Crystals of space group Pmm2 that contain oxygen: lattice parameter a and effective electron mass

We calculated lattice parameter a and effective electron mass for 9 crystals of space group Pmm2 that contain oxygen. The method was SCAN. The program was VASP. The results are listed below.

```json
[
  {"crystal": "KHf2BiO6", "a (Å)": 4.060, "electron mass (mₑ)": 1.246},
  {"crystal": "KScZr2O6", "a (Å)": 4.055, "electron mass (mₑ)": 2.587},
  {"crystal": "BaSrTi2O6", "a (Å)": 3.935, "electron mass (mₑ)": 0.696},
  {"crystal": "SnPbBi2O6", "a (Å)": 3.744, "electron mass (mₑ)": 0.622},
  {"crystal": "ZrPbBi2O6", "a (Å)": 3.724, "electron mass (mₑ)": 0.576},
  {"crystal": "HfPbBi2O6", "a (Å)": 3.721, "electron mass (mₑ)": 0.579},
  {"crystal": "TiPbBi2O6", "a (Å)": 3.660, "electron mass (mₑ)": 0.567},
  {"crystal": "KLuZr2O6", "a (Å)": 3.595, "electron mass (mₑ)": 0.501},
  {"crystal": "MgZn3O4", "a (Å)": 3.229, "electron mass (mₑ)": 0.240}
]
```

The lattice parameter a ranges from 3.229 Å for MgZn3O4 to 4.060 Å for KHf2BiO6. Where the effective electron mass is larger, the lattice parameter a is usually larger too. KScZr2O6 and KHf2BiO6 run against this tendency. The effective electron mass of KScZr2O6 is larger, at 2.587 mₑ against 1.246 mₑ. Yet its lattice parameter a is smaller, at 4.055 Å against 4.060 Å. The 3 crystals that contain potassium have a mean lattice parameter a of 3.903 Å. The others have a mean of 3.669 Å.